Calculated values of elastic constant C44 and lattice parameter c follow for 10 crystals with the wurtzite structure. Method: GFN1-xTB. Program: tblite.

| crystal | C44 (GPa) | c (Å) |
|---|---|---|
| CuCl | 11 | 6.4029 |
| BN | 309 | 4.2079 |
| GeSn | 19 | 7.0790 |
| BeTe | 50 | 6.4492 |
| CuBr | 10 | 6.7517 |
| BP | 114 | 5.3362 |
| BeSe | 59 | 5.9797 |
| SiGe | 30 | 6.6475 |
| BAs | 109 | 5.4955 |
| CuI | 15 | 7.1957 |

- Crystals with a higher elastic constant C44 mostly have a smaller lattice parameter c.
- GeSn and CuCl do not fit. With 19 GPa against 11 GPa, GeSn has the higher elastic constant C44. Its lattice parameter c, 7.0790 Å, is nonetheless larger than that of CuCl, 6.4029 Å.
- The 3 crystals that contain boron have a mean elastic constant C44 of 177 GPa. The others average 28 GPa.